For 14 crystals of space group P6_3/mcm, the density and formation energy were computed with PBEsol using GPAW 26.7.0, and the results are given in the table. No calculation is involved in the mean atomic mass, which is obtained from the formula of each crystal.

| crystal | density (g/cm³) | formation energy (eV/atom) | mean atomic mass (u) |
|---|---|---|---|
| Hf5CuSn3 | 12.14 | -0.4607 | 145.79 |
| Hf5CoSn3 | 12.15 | -0.4727 | 145.28 |
| W5Ge3 | 15.60 | 0.2360 | 142.14 |
| Ta5Ge3 | 14.18 | -0.3418 | 140.33 |
| CuAu2Sn3 | 10.64 | -0.1573 | 135.60 |
| Y5Pb3 | 7.83 | -0.6760 | 133.27 |
| Zr5CdPb3 | 10.01 | -0.3623 | 132.24 |
| Y5Sn3 | 6.05 | -0.8380 | 100.08 |
| Nb3W2Si3 | 9.94 | -0.4938 | 91.33 |
| Ta5C6 | 12.62 | -0.1995 | 88.80 |
| Mo5Ge3 | 9.66 | -0.0857 | 87.20 |
| Y5Ge3 | 5.66 | -0.8858 | 82.80 |
| Ti5Sn3 | 6.69 | -0.4320 | 74.43 |
| Y5Si3 | 4.61 | -0.7742 | 66.10 |

In most cases, a crystal with a higher density than another also has the higher mean atomic mass of the two. The tendency does not hold for Ta5C6 and Y5Pb3: Ta5C6 has the higher density of the two, 12.62 g/cm³ against 7.83 g/cm³, but its mean atomic mass, 88.80 u, is lower than that of Y5Pb3, 133.27 u. Because density is mean atomic mass divided by volume per atom, heavier atoms can be outweighed by a larger volume. This is the case for Y5Pb3, whose atoms take up 28.275 Å³ each against 11.684 Å³ in Ta5C6, making it the less dense crystal. Although the density of Zr5CdPb3 (10.01 g/cm³) is close to that of Nb3W2Si3 (9.94 g/cm³), the two crystals differ markedly in mean atomic mass, with 132.24 u and 91.33 u. Values of the density extend from 15.60 g/cm³ in the case of W5Ge3 to 4.61 g/cm³ in the case of Y5Si3.